**Results for crystals that contain germanium: density, mean nearest-neighbour distance and formation energy**

Listed are 16 crystals that contain germanium with their density, mean nearest-neighbour distance and formation energy, as calculated in GPAW with PBE. Mean atomic masses were taken from the formulas and were not a result of the calculations.

```json
[
  {"crystal": "TiMoSi2Ge2", "structure": "F222", "mean atomic mass (u)": 57.54, "density (g/cm³)": 6.44, "mean nearest-neighbour distance (Å)": 2.5618, "formation energy (eV/atom)": -0.3549},
  {"crystal": "Ru4GePb", "structure": "P-6", "mean atomic mass (u)": 114.02, "density (g/cm³)": 11.64, "mean nearest-neighbour distance (Å)": 2.5020, "formation energy (eV/atom)": 0.4466},
  {"crystal": "HfSi4Ge6Sn", "structure": "C222", "mean atomic mass (u)": 70.44, "density (g/cm³)": 4.80, "mean nearest-neighbour distance (Å)": 2.4733, "formation energy (eV/atom)": 0.1626},
  {"crystal": "ZrHf4GeO12", "structure": "I222", "mean atomic mass (u)": 59.43, "density (g/cm³)": 4.17, "mean nearest-neighbour distance (Å)": 1.9062, "formation energy (eV/atom)": -2.9148},
  {"crystal": "Ge7Sn", "structure": "I-42m", "mean atomic mass (u)": 78.39, "density (g/cm³)": 5.13, "mean nearest-neighbour distance (Å)": 2.5203, "formation energy (eV/atom)": 0.0184},
  {"crystal": "Nb3V3GaGe", "structure": "R3", "mean atomic mass (u)": 71.74, "density (g/cm³)": 7.67, "mean nearest-neighbour distance (Å)": 2.5423, "formation energy (eV/atom)": -0.2104},
  {"crystal": "YMn2Ge2C", "structure": "P4/mmm", "mean atomic mass (u)": 59.34, "density (g/cm³)": 7.05, "mean nearest-neighbour distance (Å)": 2.2545, "formation energy (eV/atom)": -0.3738},
  {"crystal": "Si4Ge5Sn2C", "structure": "P3m1", "mean atomic mass (u)": 60.41, "density (g/cm³)": 4.47, "mean nearest-neighbour distance (Å)": 2.3513, "formation energy (eV/atom)": 0.3059},
  {"crystal": "LiSiGe", "structure": "R3m", "mean atomic mass (u)": 35.88, "density (g/cm³)": 3.08, "mean nearest-neighbour distance (Å)": 2.5313, "formation energy (eV/atom)": -0.0560},
  {"crystal": "NiPdGe2", "structure": "Pmc2_1", "mean atomic mass (u)": 77.59, "density (g/cm³)": 8.52, "mean nearest-neighbour distance (Å)": 2.4216, "formation energy (eV/atom)": -0.3736},
  {"crystal": "SiGe4Pb3", "structure": "P3m1", "mean atomic mass (u)": 117.53, "density (g/cm³)": 6.81, "mean nearest-neighbour distance (Å)": 2.6357, "formation energy (eV/atom)": 0.2193},
  {"crystal": "SiGe6Sn", "structure": "Pm", "mean atomic mass (u)": 72.82, "density (g/cm³)": 4.86, "mean nearest-neighbour distance (Å)": 2.4897, "formation energy (eV/atom)": 0.0452},
  {"crystal": "ZrTiGe2O6", "structure": "P4/mmm", "mean atomic mass (u)": 38.03, "density (g/cm³)": 4.89, "mean nearest-neighbour distance (Å)": 2.1147, "formation energy (eV/atom)": -1.9928},
  {"crystal": "LiMg2Ge", "structure": "F-43m", "mean atomic mass (u)": 32.05, "density (g/cm³)": 2.79, "mean nearest-neighbour distance (Å)": 2.9164, "formation energy (eV/atom)": -0.1228},
  {"crystal": "W2Si3Ge", "structure": "Imma", "mean atomic mass (u)": 87.43, "density (g/cm³)": 10.27, "mean nearest-neighbour distance (Å)": 2.6191, "formation energy (eV/atom)": -0.2145},
  {"crystal": "Ru4GeSn3", "structure": "R3", "mean atomic mass (u)": 104.13, "density (g/cm³)": 10.28, "mean nearest-neighbour distance (Å)": 2.5830, "formation energy (eV/atom)": -0.0600}
]
```

- Where the density was higher, the mean atomic mass was mostly higher too.
- The comparison of YMn2Ge2C with SiGe6Sn ran the other way. With 7.05 g/cm³ against 4.86 g/cm³, YMn2Ge2C had the higher density, yet its mean atomic mass of 59.34 u was lower than the 72.82 u of SiGe6Sn.
- Volume per atom explains why SiGe6Sn was less dense than YMn2Ge2C even with heavier atoms. Each atom of SiGe6Sn occupied 24.900 Å³, each atom of YMn2Ge2C only 13.982 Å³, and density is the mean atomic mass divided by the volume per atom.